**A survey of net spin moments per atom in crystals of space group P-6m2**

Listed below are 9 crystals of space group P-6m2 together with their net spin moments per atom, as calculated with PBE in GPAW 26.7.0. The crystal structures had been relaxed beforehand with PBE+D3(BJ). The mean atomic mass is included for reference. It comes from the formula, not from the calculations.

```
crystal	net moment per atom (μB)	mean atomic mass (u)
ReWSe4	0.00	114
VSbAs2I2	0.16	96
TiReSe4	0.05	92
ReMoSe2S2	0.07	84
VSbAs2Br2	0.14	80
VSbAs2Cl2	0.12	66
VWS4	0.12	61
Ti3ReS8	0.00	49
VMoS4	0.12	46
```

A clear group trend appears in VSbAs2Cl2 0.12 μB, VSbAs2Br2 0.14 μB, VSbAs2I2 0.16 μB, where the net spin moment per atom increases step by step as one element moves down its group. The net spin moment per atom does not follow the mean atomic mass in any recognisable way across this set. The 4 crystals that contain rhenium have a mean net spin moment per atom of 0.03 μB, the others one of 0.13 μB. Not every crystal considered here need be one that can be made. Some exist only on paper, and calculations of this kind cannot settle the question.